The table lists the mean nearest-neighbour distance and density of states near the Fermi level of 16 crystals of space group Pm, calculated with optB88-vdW in CP2K 2026.2. The mean atomic mass follows directly from the formula and was not calculated.

```
crystal       mean atomic mass (u)  mean nearest-neighbour distance (Å)  DOS within 0.2 eV of the Fermi level (states/eV per atom)
V3WSi2Ge2                     67.3                                 2.53                                                        0.7
Ti3TaSi3Ge                    60.2                                 2.59                                                        0.6
ZrNb2RuSi4                    61.3                                 2.55                                                        0.6
TiNbTe2Se2                    92.3                                 2.66                                                        0.6
ZrNb2IrSi4                    72.7                                 2.54                                                        0.6
Zr3NbSi2Ge2                   71.0                                 2.65                                                        0.4
Zr3TaSi2Ge2                   82.0                                 2.65                                                        0.4
Fe3NiP4                       43.8                                 2.22                                                        0.4
HfTaSe2S2                     96.9                                 2.54                                                        0.4
Ni2PdPtSiGe3                  83.1                                 2.40                                                        0.3
CoPd3Si2Ge2                   72.5                                 2.43                                                        0.3
Ni4SiGe3                      60.1                                 2.34                                                        0.3
Pt4SiGe3                     128.3                                 2.49                                                        0.3
Co2Pt2Si3Ge                   83.1                                 2.35                                                        0.2
Zr3HfSi2Ge2                   81.7                                 2.67                                                        0.2
PdPtTe2S2                    103.5                                 2.55                                                        0.2
```

Mean nearest-neighbour distance: maximum 2.67 Å (Zr3HfSi2Ge2), minimum 2.22 Å (Fe3NiP4). In this table, density of states near the Fermi level and mean nearest-neighbour distance show no clear relation.